VASP calculations with r2SCAN gave the density and volume per atom of the 14 crystals of space group P3m1 tabulated below.

| crystal | density (g/cm³) | volume per atom (Å³) |
|---|---|---|
| In6Sb2P3N | 5.361 | 26.83 |
| Al2Ga3InAs6 | 4.832 | 23.70 |
| GePb3C2 | 8.638 | 23.01 |
| ScInAsN | 5.026 | 20.54 |
| NaCu4SeS3 | 4.816 | 17.33 |
| ZrTi3Re8 | 14.529 | 16.42 |
| TiMoSiGe | 6.561 | 15.47 |
| MgHgO2 | 7.388 | 14.43 |
| MgZnCd2O4 | 5.598 | 14.03 |
| Al2Ga4PN5 | 4.830 | 12.43 |
| Si5C3 | 3.003 | 12.20 |
| TaSi4C5 | 5.265 | 11.14 |
| HfTiVN3 | 8.874 | 9.96 |
| ZrV5CN5 | 6.455 | 9.17 |

The volume per atom ranges from 9.17 Å³ for ZrV5CN5 to 26.83 Å³ for In6Sb2P3N. In this table, the density does not follow the volume per atom in any clear way. To obtain density in g/cm³, divide the mean atomic mass in u by the volume per atom in Å³ and multiply by 1.6605. Crystals that contain indium (3 in the table) average 23.69 Å³ in volume per atom, the remaining ones 14.14 Å³.